# Calculated mean nearest-neighbour distance, surface energy and density of states near the Fermi level of films with (100) faces that contain gold

For 12 films with (100) faces that contain gold, the mean nearest-neighbour distance, surface energy and density of states near the Fermi level were calculated with r2SCAN using the unnamed code, and the results are given below.

```
crystal        crystal structure    film  mean nearest-neighbour distance (Å)  surface energy (J/m²)  DOS within 0.2 eV of the Fermi level (states/eV per atom)
AgAu3(100)                I4/mmm   6.1 Å                                 2.86                   1.07                                                       0.24
Au9HgSn2(100)                 C2   8.7 Å                                 2.72                   0.49                                                       0.28
Ag8Au(100)                I4/mmm  17.2 Å                                 2.86                   1.09                                                       0.32
SrZnAu5(100)               I-4m2   3.6 Å                                 2.79                   0.97                                                       0.33
AuPdSn8(100)                C222   9.9 Å                                 2.74                   0.59                                                       0.36
AuSn2(100)                  Pbca   3.5 Å                                 2.70                   0.53                                                       0.42
CoAuSi2(100)              Pmn2_1   5.2 Å                                 2.26                   1.41                                                       0.44
TiAu4(100)                  I4/m  12.9 Å                                 2.77                   1.65                                                       0.51
AgAu2Pt3(100)                 C2   7.0 Å                                 2.76                   1.23                                                       0.66
Nb8Au(100)                I4/mmm  14.5 Å                                 2.79                   2.91                                                       1.06
Zr2Au(100)                I4/mmm   6.6 Å                                 2.88                   1.81                                                       1.07
V8Au(100)                 I4/mmm   4.4 Å                                 2.44                   3.04                                                       1.11
```

The surface energy ranges from 0.49 J/m² for Au9HgSn2(100) to 3.04 J/m² for V8Au(100). Most crystals with a higher density of states near the Fermi level also show a higher surface energy, although the pattern is not strict. AuSn2(100) has a higher density of states near the Fermi level than AgAu3(100) (0.42 states/eV per atom against 0.24 states/eV per atom), yet its surface energy is lower: 0.53 J/m² against 1.07 J/m². With 1.06 states/eV per atom and 1.07 states/eV per atom, the density of states near the Fermi level of Nb8Au(100) and Zr2Au(100) is almost equal. Their surface energy differs clearly, 2.91 J/m² for Nb8Au(100) and 1.81 J/m² for Zr2Au(100).